The table below lists the refractive index, maximum zone-centre phonon frequency without LO shift, birefringence and volume per atom of 6 crystals that contain strontium, which I calculated with PBEsol in Quantum ESPRESSO.

<table>
<tr><th>crystal</th><th>long-wavelength refractive index</th><th>max. phonon at Γ, no LO shift (cm⁻¹)</th><th>birefringence, extraordinary less ordinary index</th><th>volume per atom (Å³)</th></tr>
<tr><td>NaSrAs (half-Heusler)</td><td>2.56</td><td>167.69</td><td>0.00</td><td>30.3</td></tr>
<tr><td>Sr3PCl3 (Pm-3m)</td><td>2.11</td><td>225.83</td><td>0.00</td><td>30.1</td></tr>
<tr><td>SrHfO3 (R3m)</td><td>2.08</td><td>598.16</td><td>0.00</td><td>13.9</td></tr>
<tr><td>Cs2SrV4O12 (P4/mmm)</td><td>1.82</td><td>990.03</td><td>−0.04</td><td>18.3</td></tr>
<tr><td>SrCdF4 (P4/mmm)</td><td>1.60</td><td>375.96</td><td>−0.01</td><td>14.4</td></tr>
<tr><td>SrMgF4 (P4/nmm)</td><td>1.51</td><td>454.83</td><td>0.02</td><td>12.9</td></tr>
</table>

- As a rough rule, the higher the refractive index, the larger the volume per atom, with some exceptions.
- Not every pair fits. For SrHfO3 and Cs2SrV4O12 the refractive index is 2.08 and 1.82, the volume per atom 13.9 Å³ and 18.3 Å³, so SrHfO3 has the smaller volume per atom in spite of its higher refractive index.
- With 2.11 and 2.08, Sr3PCl3 and SrHfO3 are almost equal in refractive index. Their volume per atom, however, is 30.1 Å³ and 13.9 Å³.